The table lists the energy above the bulk and density of states near the Fermi level of 13 single layers, all calculated with rev-vdW-DF2 in VASP.

```
crystal       energy above the bulk (J/m²)  DOS within 0.2 eV of the Fermi level (states/eV per atom)
CrTeSe                               0.439                                                        0.6
GaSbTeSe2                            0.338                                                        0.1
TaSeS                                0.386                                                        0.8
Ti2MoSn2Se10                         0.376                                                        0.5
CdSnTeSe                             0.301                                                        0.2
TiTaSnS6                             0.336                                                        0.2
CoH2O2                               0.539                                                        0.9
GaGeBiTe4                            0.372                                                        0.2
Fe2PCl                               0.441                                                        0.7
VMoTe4                               0.431                                                        0.7
TiPtTeSe3                            0.403                                                        0.3
ReWS4                                0.407                                                        0.5
GaCCl                                0.251                                                        0.1
```

Crystals with a higher energy above the bulk tend to have a higher density of states near the Fermi level as well. One exception is CrTeSe, which has a higher energy above the bulk than TaSeS (0.439 J/m² against 0.386 J/m²) but a lower density of states near the Fermi level (0.6 states/eV per atom against 0.8 states/eV per atom).